The density of states near the Fermi level and maximum atomic spin moment of point defects in crystals that contain platinum

The table below lists the density of states near the Fermi level and maximum atomic spin moment of 11 point defects in crystals that contain platinum, all calculated with PBEsol in FLEUR MaX-R8.1.

| crystal | crystal structure | defect | DOS within 0.4 eV of the Fermi level (states/eV per atom) | max. spin moment of an atom (μB) |
|---|---|---|---|---|
| CoPt | P4/mmm | 25% Ir | 1.289 | 1.77 |
| CoNi3PdPt3 | P-4m2 | 16.7% Cu | 1.261 | 1.92 |
| Co5PdPt4 | P4/mmm | 25% Au | 1.215 | 1.87 |
| Fe6PdPt | P4/mmm | 8.33% Ru | 1.183 | 2.72 |
| Fe2CoPt | P-6m2 | 25% Al | 1.178 | 2.56 |
| CoNiPt | P3m1 | 25% Cu | 1.118 | 1.86 |
| MnPt8 | I4/mmm | C interstitial, cell of 28 atoms | 1.045 | 3.45 |
| Fe6CoPt | P4/mmm | 16.7% Mn | 1.016 | 2.62 |
| Fe5Co2Ni2Pt | P4mm | 20% Au | 0.940 | 2.77 |
| FeNiPdPt | Pmmm | 25% Ga | 0.839 | 3.15 |
| Fe2PdPt | Cmmm | 25% Au | 0.744 | 2.91 |

A higher density of states near the Fermi level mostly goes with a smaller maximum atomic spin moment in this table, although the trend is not strict. Not every crystal fits, though. CoNi3PdPt3 with 16.7% Cu has a higher density of states near the Fermi level than CoNiPt with 25% Cu (1.261 states/eV per atom against 1.118 states/eV per atom), yet a larger maximum atomic spin moment (1.92 μB against 1.86 μB). The C interstitial in MnPt8 is a further exception. Its density of states near the Fermi level is higher than that of Fe5Co2Ni2Pt with 20% Au (1.045 states/eV per atom against 0.940 states/eV per atom), yet its maximum atomic spin moment is larger than that of Fe5Co2Ni2Pt with 20% Au (3.45 μB against 2.77 μB). Of all the crystals in the table, CoPt with 25% Ir has the highest density of states near the Fermi level at 1.289 states/eV per atom, while Fe2PdPt with 25% Au has the lowest density of states near the Fermi level at 0.744 states/eV per atom.